## Calculated surface energy and density of states near the Fermi level of films with (11-20) faces

Listed are 8 films with (11-20) faces with their surface energy and density of states near the Fermi level, as calculated with PBE in GPAW.

```
crystal,crystal structure,film,surface energy (J/m²),DOS within 0.2 eV of the Fermi level (states/eV per atom)
TaWCO(11-20),P3m1,7.6 Å,1.072,0.432
AuPd(11-20),R-3m,7.2 Å,1.228,0.765
TaAl(11-20),R-3m,8.8 Å,1.914,0.745
CaGa2(11-20),P6/mmm,4.3 Å,0.858,0.793
TiMoHN(11-20),R3m,5.9 Å,2.273,0.711
TaNbC2(11-20),P-6m2,9.3 Å,2.234,0.361
NiAuSn2(11-20),P-3m1,8.4 Å,0.872,0.723
InPb(11-20),R-3m,3.5 Å,0.390,0.681
```

The density of states near the Fermi level of these crystals shows no clear dependence on their surface energy. For the 3 crystals that contain tantalum, the mean density of states near the Fermi level is 0.513 states/eV per atom, against 0.735 states/eV per atom for the others. The highest density of states near the Fermi level, 0.793 states/eV per atom, belongs to CaGa2(11-20), the lowest, 0.361 states/eV per atom, to TaNbC2(11-20).